A data brief on crystals of space group Cm: volume per atom and bulk modulus

For 18 crystals of space group Cm, the volume per atom and bulk modulus were calculated with PET-OMat-S, using UPET, and are listed in the table. The mean atomic mass is not a result of the calculations. It follows directly from the formula.

| crystal | volume per atom (Å³) | bulk modulus (GPa) | mean atomic mass (u) |
|---|---|---|---|
| Mg2ZnHgTe4 | 33.82 | 35.36 | 103 |
| Ni3Sn3Sb | 18.29 | 99.98 | 93 |
| AlGa3In2Sb4As2 | 29.96 | 44.41 | 92 |
| HfCrAs4 | 17.84 | 121.43 | 88 |
| Si2Ge3Sn5 | 29.13 | 46.49 | 87 |
| Mg2Cd3TeSe4 | 29.96 | 42.24 | 83 |
| Ga3In3As4P2 | 25.67 | 55.34 | 76 |
| AlIn4BAs5P | 25.03 | 58.36 | 75 |
| MgZn2CdSeS3 | 23.23 | 56.74 | 55 |
| AlGa2In3N6 | 13.57 | 142.21 | 50 |
| Si7Sn3C2 | 18.70 | 70.11 | 48 |
| ScAl2In3N6 | 13.88 | 139.58 | 44 |
| Al3Ga2InP6 | 21.73 | 74.94 | 43 |
| Si14GeSn | 21.42 | 79.16 | 37 |
| Si7GeSnC3 | 15.51 | 106.87 | 35 |
| InB4P5 | 13.89 | 123.41 | 31 |
| Ti3CrAlN5 | 9.18 | 241.81 | 29 |
| ScAl2B5N8 | 8.02 | 245.04 | 17 |

Crystals with a larger volume per atom tend to have a lower bulk modulus. For HfCrAs4 and Si7GeSnC3, the relation is reversed. The volume per atom of HfCrAs4 is larger (17.84 Å³ against 15.51 Å³), but its bulk modulus is higher (121.43 GPa against 106.87 GPa). Taking only the 4 crystals that contain nitrogen, the bulk modulus averages 192.16 GPa. The remaining crystals average 72.49 GPa.